# Band gap, volume per atom and formation energy for a set of crystals that contain sodium

For 7 crystals that contain sodium, the table gives the band gap, volume per atom and formation energy. The calculations used revPBE as implemented in GPAW.

| crystal | band gap (eV) | volume per atom (Å³) | formation energy (eV/atom) |
|---|---|---|---|
| NaLiMg2Pd2H6 (P-3m1) | 0.00 | 12.31 | -0.11 |
| NaGaF4 (I-4m2) | 4.42 | 14.98 | -2.45 |
| Ba2NaLiPd2H6 (P-3m1) | 1.33 | 16.22 | -0.37 |
| NaAgO (P4/mmm) | 0.00 | 17.10 | -0.65 |
| NaBeAs (P6_3/mmc) | 1.32 | 19.79 | -0.40 |
| NaTiAs (P4/nmm) | 0.00 | 21.89 | -0.58 |
| NaMgAs (P4/nmm) | 0.96 | 24.11 | -0.64 |

The band gap and the formation energy show no clear relation in this table.